Calculated band gaps for crystals that contain caesium

The band gaps given here for 8 crystals that contain caesium were obtained by calculation, using G0W0@PBE as implemented in VASP 6.6.1. The geometries were not relaxed with the method used for the values here, but with r2SCAN. Please keep in mind that the mean atomic mass follows from the formula alone and did not come out of the calculations.

```
crystal,structure,mean atomic mass (u),band gap (eV)
CsSnIBr2,P4/mmm,107.67,1.0
CsSnBr3,cubic perovskite,98.27,1.2
CsZnCl3,cubic perovskite,60.93,3.0
CsCdF3,cubic perovskite,60.46,6.1
Cs2TiCl6,Fm-3m,58.49,5.0
Cs2CdSeSO6,R3m,53.20,5.4
CsMgF3,cubic perovskite,42.84,10.5
CsMgBiH6,P3m1,41.36,4.7
```

There is a tendency, with some exceptions, for the band gap to be smaller in crystals where the mean atomic mass is higher. CsCdF3 and CsMgBiH6 go against this tendency. The mean atomic mass of CsCdF3 (60.46 u) is higher than that of CsMgBiH6 (41.36 u), yet its band gap (6.1 eV) is larger than the band gap of CsMgBiH6 (4.7 eV). Of all crystals in the table, CsMgF3 has the largest band gap (10.5 eV) and CsSnIBr2 the smallest (1.0 eV). The calculations say nothing about whether all of these crystals can be made, and a few of them exist only on paper.